Results for crystals of space group Fm-3m: mean nearest-neighbour distance, bulk modulus and shear modulus

For each of 14 crystals of space group Fm-3m, the table gives the mean nearest-neighbour distance, bulk modulus and shear modulus as calculated with PBE in VASP 6.6.1.

```
crystal,mean nearest-neighbour distance (Å),bulk modulus (GPa),shear modulus (GPa)
NaLi3,3.1658,12,3.85
Cs2PbCl6,2.8531,8,4.07
Rb2TeBr6,2.9984,9,4.53
K2WCl6,2.6381,13,5.95
Cs2KGaF6,2.2760,33,16.63
Mg7Ti,3.1404,42,22.75
Li3Sb,2.8365,33,25.98
ZrZn3,2.7753,97,28.99
Ca6Ge2SO,2.6271,47,32.64
ZrVF6,2.0372,79,33.80
Fe3Sn,2.6055,142,38.79
Ca2RuH6,1.9001,57,41.15
Ba2LaNbO6,2.2585,123,44.14
Na2NbSbO6,2.1431,172,104.31
```

At the top of the bulk modulus range is Na2NbSbO6 with 172 GPa, and at the bottom is Cs2PbCl6 with 8 GPa. Where the bulk modulus is higher, the shear modulus is mostly higher too. The tendency does not hold for ZrZn3 and Ca2RuH6. With 97 GPa against 57 GPa, ZrZn3 has the higher bulk modulus, but its shear modulus, 28.99 GPa, is lower than that of Ca2RuH6, 41.15 GPa. The mean bulk modulus is 114 GPa for the 3 crystals that contain oxygen and 48 GPa for all other crystals in the table.